This data set contains 8 crystals of two elements. For each, the unnamed code with PBEsol provides the calculated transverse speed of sound, shear modulus and density of states near the Fermi level.

| crystal | transverse speed of sound (km/s) | shear modulus (GPa) | DOS within 0.2 eV of the Fermi level (states/eV per atom) |
|---|---|---|---|
| LiLu (CsCl type) | 1.9 | 22.7 | 1.0 |
| AlRu3 (Immm) | 3.5 | 128.2 | 0.9 |
| Cu2Ir (I4/mmm) | 2.4 | 79.2 | 0.9 |
| HfN (WC type) | 3.3 | 147.0 | 0.8 |
| ScS (rock salt) | 4.0 | 58.6 | 0.5 |
| InS (rock salt) | 1.6 | 14.8 | 0.5 |
| LaC2 (I4/mmm) | 2.6 | 36.1 | 0.3 |
| LiAg2 (CdI2 type) | 1.8 | 26.4 | 0.3 |

The table's highest shear modulus belongs to HfN (147.0 GPa), its lowest to InS (14.8 GPa). The shear modulus and the transverse speed of sound tend to rise together: a higher shear modulus usually comes with a higher transverse speed of sound. HfN and ScS run against this tendency: HfN has the higher shear modulus (147.0 GPa against 58.6 GPa), yet its transverse speed of sound is lower (3.3 km/s against 4.0 km/s).